The band gaps in this table belong to 9 crystals of space group Amm2 and result from calculations with optB86b-vdW in VASP. The crystal structures were relaxed with rVV10 before these calculations. The mean atomic mass is not a result of the calculations. It follows directly from the formula.

| crystal | mean atomic mass (u) | band gap (eV) |
|---|---|---|
| BSbN2 | 40.15 | 0.0 |
| WMoS6 | 59.02 | 0.0 |
| B3SbP4 | 34.76 | 0.0 |
| WMoSe6 | 94.20 | 0.0 |
| AlB3P4 | 22.91 | 0.4 |
| AlB3As4 | 44.89 | 0.5 |
| AlB3N4 | 14.43 | 2.4 |
| Al2BN3 | 17.80 | 2.5 |
| AlBN2 | 16.45 | 2.7 |

As the mean atomic mass rises, the band gap tends to fall. Compare AlB3As4 and B3SbP4: the mean atomic mass is 44.89 u for AlB3As4 and 34.76 u for B3SbP4, while the band gap is 0.5 eV and 0.0 eV. So AlB3As4 has the higher mean atomic mass but a larger band gap.